For 17 point defects in crystals that contain silicon, the table gives the change in volume per atom and gap between filled and empty levels, as calculated with HSE06 in VASP.

\begin{tabular}{lrrrr}
\hline
crystal & crystal structure & defect & change in volume (\%) & gap between filled and empty levels (eV) \\
\hline
ZnSiP2 & I-42d & 25\% Sn & 4.69 & 2.029 \\
Sc2Si2O7 & C2/m & Y-doped, cell of 33 atoms & 1.62 & 6.472 \\
Si & Cmcm & Mo-doped, cell of 36 atoms & 1.20 & 0.797 \\
MgSiP2 & I-42d & Ga-doped, cell of 64 atoms & 0.45 & 0.000 \\
Si2SnN4 & Cc & O-doped, cell of 28 atoms & 0.48 & 0.942 \\
Si3Bi2O9 & P6\_3/m & Sb-doped, cell of 28 atoms & -0.21 & 5.328 \\
Zn2Si2As3P & C2 & S-doped, cell of 32 atoms & 0.46 & 0.000 \\
CdSiP2 & I-42d & 25\% Zn & -2.43 & 2.044 \\
SiO2 & rutile & 6.25\% H & 1.97 & 1.607 \\
SiC & P6\_3mc & 6.25\% Ni & 0.36 & 0.000 \\
SrSiO3 & cubic perovskite & Ca-doped, cell of 40 atoms & -0.83 & 4.884 \\
WSi2 & P6\_222 & 16.7\% S & 2.37 & 0.000 \\
Mg2Si2AsP3 & C2 & Sb-doped, cell of 64 atoms & 0.77 & 1.879 \\
Y2Si2O7 & C2/m & 25\% Sc & -3.10 & 6.690 \\
SiN2 & Pa-3 & Se-doped, cell of 24 atoms & 8.95 & 1.502 \\
Cu2HgSiTe4 & I-42m & Au-doped, cell of 40 atoms & -0.89 & 0.000 \\
SiSn & P-3m1 & 6.25\% P & 0.23 & 0.000 \\
\hline
\end{tabular}

Range of the change in volume per atom: from -3.10 % for Y2Si2O7 with 25% Sc to 8.95 % for Se-doped SiN2. In this table, change in volume per atom and gap between filled and empty levels show no clear relation.